For 10 crystals that contain oxygen, the minimum direct gaps were obtained from PBE calculations carried out with GPAW, and the results are collected in the following table. Do not count the mean atomic mass among the results. You can work it out from the formula.

| crystal | structure | mean atomic mass (u) | minimum direct gap (eV) |
|---|---|---|---|
| BaZrFe2O6 | R3 | 43.62 | 1.025 |
| CsBiO2 | C2/c | 93.47 | 2.355 |
| Sr2Zr2S3O3 | Pmmm | 50.19 | 1.106 |
| InBiSO2 | I4mm | 77.57 | 0.871 |
| K6Br4O | R-3c | 51.84 | 1.681 |
| Ba2ScTaO6 | Pmm2 | 59.66 | 1.505 |
| ZrCdB2O6 | R-3 | 32.12 | 4.323 |
| CuAgO | Cmme | 62.47 | 0.289 |
| BaMgC2O6 | R-3m | 28.17 | 4.196 |
| TiFe2O5 | Cmcm | 29.94 | 0.720 |

Look at the mean atomic mass and minimum direct gap columns side by side. No clear trend appears in this set. For ZrCdB2O6 the minimum direct gap is 4.323 eV. No crystal in the table goes above that. For CuAgO it is 0.289 eV, and none goes below.

These results say nothing about whether each crystal can be made. A few of them are known only on paper.